Values of maximum shift of a host atom and gap between filled and empty levels are given for 12 point defects in crystals that contain magnesium. All were calculated with PBE in VASP 6.6.1.

```
crystal     crystal structure                                               defect  max. shift of a host atom (Å)  gap between filled and empty levels (eV)
MgH4Cl2O2                C2/m                          O vacancy, cell of 35 atoms                           0.66                                      5.40
Mg3Zn2O5                 R-3m                  Mg-on-Zn antisite, cell of 40 atoms                           0.03                                      2.79
MgZn3Te4                P-43m                  Zn-on-Mg antisite, cell of 32 atoms                           0.10                                      1.16
Mg2Zn3CdO6               P3m1            O vacancy (site 4 of 6), cell of 35 atoms                           0.31                                      0.74
MgO                  P6_3/mmc                    Mg interstitial, cell of 33 atoms                           0.20                                      0.00
MgGeSeS                   R3m                          S vacancy, cell of 27 atoms                           0.44                                      0.99
Mg2ZnO3                  Immm                         Zn vacancy, cell of 29 atoms                           0.15                                      0.00
Na2MgPb              P6_3/mmc                    Pb interstitial, cell of 33 atoms                           0.46                                      0.00
Mg2Zn3O5                  R3m    Zn-on-Mg antisite (site 2 of 2), cell of 30 atoms                           0.04                                      1.13
Mg3Zn2CdO6               P3m1           Mg vacancy (site 1 of 3), cell of 35 atoms                           0.36                                      0.00
MgCd2O3                 P-3m1  O vacancy (next to 3 Cd and 3 Mg), cell of 23 atoms                           0.15                                      0.17
RbMgF3       cubic perovskite                    Mg interstitial, cell of 36 atoms                           1.16                                      1.96
```

- The maximum shift of a host atom is largest for the Mg interstitial in RbMgF3 (1.16 Å) and smallest for the Mg-on-Zn antisite in Mg3Zn2O5 (0.03 Å).
- Sorting the entries by gap between filled and empty levels does not bring the maximum shift of a host atom into any clear order.
- Mean maximum shift of a host atom: 0.17 Å for the 6 crystals that contain zinc, 0.51 Å for the rest.